The table below lists the maximum gap near the Fermi level, distance to the site's neighbours and change in volume per atom of 21 point defects in crystals that contain hafnium, calculated with PBE in VASP 6.6.1.

| crystal | crystal structure | defect | max. gap near the Fermi level (eV) | mean distance to neighbours (Å) | change in volume (%) |
|---|---|---|---|---|---|
| HfGeO4 | I4_1/a | 12.5% Al | 4.05 | 1.81 | −0.1 |
| Hf2TiVO8 | Pm | Ta-doped, cell of 24 atoms | 2.30 | 1.95 | 0.2 |
| Ba3HfTi2O9 | Pmm2 | V-doped, cell of 30 atoms | 1.31 | 1.97 | −0.3 |
| Li2HfWO6 | R3 | Zn-doped, cell of 40 atoms | 3.02 | 1.99 | 1.0 |
| HfSi3O8 | P2/m | 12.5% N | 0.86 | 2.00 | 1.2 |
| HfSnO4 | Cmmm | W-doped, +1.6% biaxial strain in the (100) plane, cell of 24 atoms | 1.61 | 2.00 | 0.6 |
| Li6Hf2O7 | C2/c | Ti-doped, cell of 30 atoms | 3.16 | 2.01 | −2.9 |
| HfO2 | P4_2/nmc | Ta-doped, cell of 24 atoms | 3.85 | 2.02 | −0.4 |
| HfSiO4 | P6_3mc | 16.7% In | 4.26 | 2.02 | 1.0 |
| Zr3HfO8 | I-42m | N-doped, cell of 24 atoms | 2.74 | 2.08 | 0.6 |
| HfC | zinc blende | Al-doped, cell of 32 atoms | 0.23 | 2.10 | −1.4 |
| HfTiPb2O6 | Amm2 | Zr-doped, cell of 40 atoms | 2.81 | 2.11 | 0.5 |
| HfSiC2 | Cm | 10% Sc | 0.76 | 2.16 | −0.2 |
| HfTi3O8 | P2/m | 12.5% F | 2.25 | 2.17 | 2.7 |
| ZrHfSiGeO8 | I-4 | Nb-doped, cell of 48 atoms | 2.64 | 2.19 | −0.7 |
| HfZn2SnO6 | R3 | 12.5% Ag | 1.75 | 2.22 | 1.2 |
| Ba2ZrHfO6 | P4/mmm | F-doped, cell of 30 atoms | 3.29 | 2.25 | 0.6 |
| HfSi2SnO8 | I-4m2 | Sb-doped, cell of 48 atoms | 1.26 | 2.26 | 0.8 |
| Sr2HfO4 | Pbam | Ca-doped, cell of 28 atoms | 3.50 | 2.53 | −1.4 |
| HfSeS | R3m | Br-doped, cell of 24 atoms | 0.41 | 2.81 | −0.4 |
| Ba2HfTiO6 | Fm-3m | 12.5% K | 2.47 | 2.93 | −0.2 |

- Of all entries, HfSiO4 with 16.7% In has the largest maximum gap near the Fermi level (4.26 eV) and Al-doped HfC the smallest (0.23 eV).
- Between maximum gap near the Fermi level and distance to the site's neighbours, the table shows no evident trend.
- Averaged over the 18 crystals that contain oxygen, the maximum gap near the Fermi level is 2.62 eV, compared with 0.47 eV for the rest.